Below are densities of states near the Fermi level of 9 crystals that contain carbon. None of the values is measured. They were computed in VASP with r2SCAN+rVV10. These calculations start from structures relaxed with LDA. The formula determines the mean atomic mass. No calculation was involved.

\begin{tabular}{lrr}
\hline
crystal & mean atomic mass (u) & DOS within 0.2 eV of the Fermi level (states/eV per atom) \\
\hline
TaNb2CN2 (Immm) & 67.80 & 0.40 \\
VTl2CS (P-6m2) & 100.75 & 0.24 \\
Ta2Nb2SiC3 (R3m) & 76.48 & 0.50 \\
TiTa2CN2 (Amm2) & 74.97 & 0.41 \\
NbSiC2 (P6\_3mc) & 36.25 & 0.38 \\
Zr4HfCN4 (R-3m) & 61.14 & 0.29 \\
Zr2Ta2SiC3 (R3m) & 76.06 & 0.29 \\
HfNbCN (R3m) & 74.35 & 0.31 \\
Ta2V2SiC3 (R3m) & 65.99 & 0.55 \\
\hline
\end{tabular}

No clear trend links the mean atomic mass to the density of states near the Fermi level here. Compare Ta2Nb2SiC3 and Zr2Ta2SiC3. Their mean atomic masses are 76.48 u and 76.06 u, nearly equal. Their densities of states near the Fermi level are 0.50 states/eV per atom and 0.29 states/eV per atom, clearly apart.